The table lists the band gap, energy above the bulk, effective hole mass and effective electron mass of 9 sheets that contain sulfur, calculated with optB88-vdW in CP2K 2026.2.

| crystal | form | band gap (eV) | energy above the bulk (J/m²) | hole mass (mₑ) | electron mass (mₑ) |
|---|---|---|---|---|---|
| Al2SeS | 3 layers | 1.526 | 0.342 | 4.7 | 0.497 |
| Zr2PtSnS8 | 2 layers | 1.036 | 0.388 | 1.8 | 0.601 |
| Sb2S3 | 2 layers | 0.533 | 0.416 | 1.5 | 0.153 |
| W2Se3S | 2 layers | 1.230 | 0.417 | 1.1 | 0.451 |
| GeSb2Te2S2 | single layer | 0.355 | 0.700 | 0.9 | 0.146 |
| Hf2SnS6 | 2 layers | 0.951 | 0.386 | 0.4 | 0.510 |
| HfPtSe2S2 | single layer | 0.600 | 0.439 | 0.3 | 0.415 |
| Hf3Se5S | 2 layers | 0.743 | 0.382 | 0.2 | 0.378 |
| HfSeS | 3 layers | 0.675 | 0.423 | 0.2 | 0.339 |

Crystals with a larger band gap tend to have a lower energy above the bulk. An exception appears when W2Se3S is compared with Hf3Se5S. With a band gap of 1.230 eV against 0.743 eV, W2Se3S has the larger band gap, while its energy above the bulk (0.417 J/m²) is higher than that of Hf3Se5S (0.382 J/m²). The values of energy above the bulk span from 0.700 J/m² for GeSb2Te2S2 down to 0.342 J/m² for Al2SeS.